**Effective electron mass, volume per atom, formation energy and band gap in crystals of space group P4/mmm**

Calculations with MS2 in VASP gave the effective electron mass, volume per atom, formation energy and band gap of 9 crystals of space group P4/mmm. The table shows the results.

```
crystal    electron mass (mₑ)  volume per atom (Å³)  formation energy (eV/atom)  band gap (eV)
CsSnBrCl2                0.12                36.139                       -1.44           0.56
BaCaSn2O6                0.20                13.545                       -2.40           1.69
SrCaSn2O6                0.22                13.245                       -2.38           1.97
BaSn2PbO6                0.25                13.742                       -2.02           1.68
CaSn2PbO6                0.27                13.217                       -1.95           2.15
CaGeSn2O6                0.33                12.940                       -1.75           2.45
BaSrHf2O6                0.47                14.068                       -3.56           3.90
SrCaHf2O6                0.48                13.622                       -3.47           3.99
SrHf2PbO6                0.79                13.836                       -3.10           3.39
```

The band gap tends to follow the effective electron mass. When the effective electron mass is larger, the band gap is mostly larger. BaSn2PbO6 and BaCaSn2O6 go against this trend. BaSn2PbO6 has the larger effective electron mass of the two, 0.25 mₑ against 0.20 mₑ. Yet its band gap is smaller: 1.68 eV against 1.69 eV.